The volume per atom and maximum zone-centre phonon frequency without LO shift of crystals that contain tellurium

For each of 17 crystals that contain tellurium, the table gives the volume per atom and maximum zone-centre phonon frequency without LO shift as calculated with CHGNet 0.3.0 in the chgnet package.

| crystal | structure | volume per atom (Å³) | max. phonon at Γ, no LO shift (cm⁻¹) |
|---|---|---|---|
| MgZnTe2O8 | P2 | 11.521 | 696.40 |
| ZnTeO4 | P2/c | 11.626 | 660.30 |
| MgPb2TeO6 | Fm-3m | 13.161 | 722.90 |
| MoTeO6 | P4/mbm | 13.736 | 1098.94 |
| MoTe2O9 | P4/mmm | 14.190 | 806.68 |
| MoTeO6 | P4/mmm | 14.202 | 912.58 |
| Sr3TeO6 | R-3 | 15.513 | 678.30 |
| FeTe | rock salt | 18.867 | 84.08 |
| Bi2TeO2 | I4/mmm | 20.971 | 326.32 |
| GeSnTeS | R3m | 26.530 | 151.19 |
| GeTe | R3m | 27.154 | 46.56 |
| Mg3Te2Se | Imm2 | 31.919 | 238.10 |
| Cd2TeSe | R3m | 32.852 | 127.13 |
| CdHgTeSe | R3m | 33.218 | 129.93 |
| Hg2TeSe | R3m | 33.707 | 101.67 |
| ZnCdHg2Te4 | P-42m | 34.850 | 126.78 |
| PbTe | NiAs type | 35.558 | 86.98 |

Where the volume per atom is larger, the maximum zone-centre phonon frequency without LO shift is generally lower. The tendency does not hold for CdHgTeSe and FeTe. Here the crystal with the larger volume per atom, CdHgTeSe (33.218 Å³ against 18.867 Å³), has the higher maximum zone-centre phonon frequency without LO shift (129.93 cm⁻¹ against 84.08 cm⁻¹). The maximum zone-centre phonon frequency without LO shift ranges from 46.56 cm⁻¹ for GeTe to 1098.94 cm⁻¹ for MoTeO6 (P4/mbm).